# Calculated density of states near the Fermi level, net spin moment per atom and work function for films with (001) faces

Each row gives density of states near the Fermi level, net spin moment per atom and work function for one of 10 films with (001) faces. The numbers were calculated with LDA, using SIESTA 5.4.2. The crystal structures were relaxed beforehand with PBEsol.

| crystal | crystal structure | film | DOS within 0.2 eV of the Fermi level (states/eV per atom) | net moment per atom (μB) | work function (eV) |
|---|---|---|---|---|---|
| NiPd(001) | C2/m | 4.3 Å | 1.72 | 0.5 | 5.40 |
| CoRh(001) | – | 8 Å, Co at the surface | 1.65 | 1.1 | 4.94 |
| Co2PtIr(001) | – | 9 Å, Ir at the surface | 1.56 | 1.1 | 5.09 |
| Co2NiPt(001) | – | 9 Å, Ni at the surface | 1.41 | 1.1 | 4.79 |
| Co2Ni3(001) | Immm | 18.4 Å | 1.28 | 1.0 | 4.29 |
| NiCu(001) | C2/m | 7.7 Å | 1.26 | 0.1 | 4.60 |
| FeCo2Pd2(001) | C2/m | 10.4 Å | 1.01 | 1.4 | 4.80 |
| CoRuSiGe(001) | P2_1 | 4.7 Å | 1.00 | 0.2 | 4.88 |
| FeCo(001) | Imma | 7.9 Å | 0.86 | 2.2 | 4.88 |
| VO2(001) | rutile | 4.2 Å | 0.39 | 0.1 | 4.86 |

Knowing the work function tells little about the net spin moment per atom here.